**Calculated ionisation energy, band gap and electron affinity of films that contain potassium**

This table gives ionisation energy, band gap and electron affinity for 9 films that contain potassium. Calculations done in GPAW at the HSE06@PBE level. Relaxation was done separately, with PBE.

| crystal | crystal structure | film | ionisation energy (eV) | band gap (eV) | electron affinity (eV) |
|---|---|---|---|---|---|
| K2NaAlAs2(010) | Ibam | 22.7 Å | 2.398 | 1.34 | 1.1 |
| K2Pb2SbP(11-20) | P3m1 | 8.9 Å | 3.829 | 0.74 | 3.1 |
| KMgAs(100) | P4/nmm | 9.2 Å | 3.923 | 1.51 | 2.4 |
| KNaSe(001) | Pnma | 8.8 Å | 3.981 | 2.57 | 1.4 |
| CsKTe3(110) | Cmc2_1 | 20.8 Å | 4.748 | 1.08 | 3.7 |
| KSeClO3(001) | – | 7 Å, Se at the surface | 6.427 | 2.35 | 4.1 |
| CsKF2(110) | P4/mmm | 8.8 Å | 6.913 | 6.23 | 0.7 |
| K2PdCl6(111) | Fm-3m | 23.0 Å | 7.864 | 2.43 | 5.4 |
| KYF4(11-20) | – | 8 Å, K at the surface | 9.427 | 8.45 | 1.0 |

KYF4(11-20) has the highest ionisation energy in the table, 9.427 eV. K2NaAlAs2(010) has the lowest, 2.398 eV. Trend: larger band gap, higher ionisation energy. It holds for most rows, not all. One case that does not fit: KMgAs(100) against CsKTe3(110). The band gap of KMgAs(100) is larger (1.51 eV against 1.08 eV). Its ionisation energy is lower (3.923 eV against 4.748 eV).